**Computed Poisson's ratio, Young's modulus and density for crystals of space group P-43m**

Below are the calculated Poisson's ratio, Young's modulus and density of 7 crystals of space group P-43m. All values come from LDA calculations in VASP.

| crystal | Poisson's ratio | Young's modulus (GPa) | density (g/cm³) |
|---|---|---|---|
| Zn3HgSe4 | 0.33 | 68 | 6.38 |
| Zn3CdTe4 | 0.32 | 59 | 5.96 |
| In4As3P | 0.30 | 74 | 5.54 |
| InB3N4 | 0.27 | 401 | 5.39 |
| Ga4Sb3As | 0.26 | 87 | 5.67 |
| ZnBe3Se4 | 0.26 | 118 | 4.77 |
| Si3As4 | 0.24 | 107 | 4.37 |

The density and the Poisson's ratio tend to rise together: a higher density usually comes with a higher Poisson's ratio. The tendency fails for Ga4Sb3As and InB3N4. Although Ga4Sb3As has the higher density, 5.67 g/cm³ against 5.39 g/cm³, its Poisson's ratio of 0.26 is lower than the 0.27 of InB3N4. A mean Poisson's ratio of 0.30 is found for the 3 crystals that contain zinc, against 0.27 for the remaining ones.

LDA usually gives volumes slightly smaller than measured, and so densities slightly too high.